Mean nearest-neighbour distance and surface energy for a set of films with (11-20) faces that contain selenium

The table below lists mean nearest-neighbour distance and surface energy for 10 films with (11-20) faces that contain selenium. All values were calculated at the PET-OMAD-S+D3(BJ) level with UPET.

```
crystal            crystal structure   film  mean nearest-neighbour distance (Å)  surface energy (J/m²)
NaNbSe2(11-20)              P6_3/mmc  3.5 Å                                2.641                  1.309
ZnCdTeSe(11-20)                 P3m1  8.5 Å                                2.506                  0.376
Hg5Te2Se2S(11-20)                R3m  6.6 Å                                2.614                  0.389
ZnCdSe2(11-20)                   R3m  6.1 Å                                2.439                  0.601
ZnSe(11-20)                 wurtzite  6.0 Å                                2.379                  0.640
Cd2SeS(11-20)                    R3m  8.4 Å                                2.493                  0.582
ZnCdSeS(11-20)                   R3m  4.1 Å                                2.331                  0.564
Zn2SeS(11-20)                   P3m1  5.8 Å                                2.293                  0.682
ZnBeCdSe3(11-20)                P3m1  7.9 Å                                2.318                  0.544
Cd2TeSe(11-20)                  P3m1  6.6 Å                                2.626                  0.471
```

NaNbSe2(11-20) has the highest surface energy in this set (1.309 J/m²). The lowest value is that of ZnCdTeSe(11-20) (0.376 J/m²). No clear dependence of the surface energy on the mean nearest-neighbour distance can be read from the table. A mean surface energy of 0.412 J/m² is found for the 3 crystals that contain tellurium, and one of 0.703 J/m² for the rest.